**Crystals of space group P-3m1: formation energy and elastic constant C12**

Tabulated are calculated formation energy and elastic constant C12 (r2SCAN, the unnamed code) for 6 crystals of space group P-3m1.

| crystal | formation energy (eV/atom) | C12 (GPa) |
|---|---|---|
| CsScMo2O8 | -2.60 | 38 |
| K3NaS2O8 | -2.04 | 26 |
| Mg3As2 | -0.77 | 50 |
| Ge3SeS2 | -0.15 | 27 |
| ZnNiSn2 | -0.11 | 67 |
| Ga3Ag2 | 0.12 | 84 |

The formation energy is highest for Ga3Ag2, at 0.12 eV/atom, and lowest for CsScMo2O8, at -2.60 eV/atom. Elastic constant C12 and formation energy tend to increase together across the table. CsScMo2O8 and K3NaS2O8 run against this trend. The elastic constant C12 of CsScMo2O8 is higher (38 GPa against 26 GPa), but its formation energy is lower (-2.60 eV/atom against -2.04 eV/atom).